Crystals that contain cadmium compared by formation energy and volume per atom

For 10 crystals that contain cadmium, formation energy and volume per atom were computed using SevenNet-l3i5 in SevenNet, and the results are collected below. The mean atomic mass is not a calculated result. It follows directly from the formula.

| crystal | formation energy (eV/atom) | volume per atom (Å³) | mean atomic mass (u) |
|---|---|---|---|
| MnAlCdCu (P4mm) | -0.060 | 14.9 | 64.5 |
| CdCoSb4 (P2_1/c) | -0.069 | 24.4 | 109.7 |
| CdP4 (P2_1/c) | -0.093 | 21.0 | 47.3 |
| Mn2Cd4Te3Se3 (Pm) | -0.445 | 31.4 | 98.3 |
| SrCd2Sb2 (P-3m1) | -0.513 | 31.6 | 111.2 |
| CaCd2P2 (P-3m1) | -0.582 | 22.9 | 65.4 |
| Zn2CdS3 (Cmc2_1) | -0.752 | 22.1 | 56.6 |
| Cd2SiO4 (I4/mmm) | -1.547 | 10.8 | 45.3 |
| HfCdO3 (R-3) | -2.537 | 13.6 | 67.8 |
| Cs2CdF4 (I4/mmm) | -2.572 | 22.3 | 64.9 |

At 31.6 Å³, the volume per atom of SrCd2Sb2 is the largest in the set, while Cd2SiO4 sits at the bottom with 10.8 Å³. Sorting by volume per atom puts the crystals roughly, but not strictly, in order of rising mean atomic mass. Compare Zn2CdS3 with HfCdO3. The volume per atom of Zn2CdS3 is 22.1 Å³, that of HfCdO3 13.6 Å³, and yet the mean atomic mass of Zn2CdS3 (56.6 u) is lower than that of HfCdO3 (67.8 u).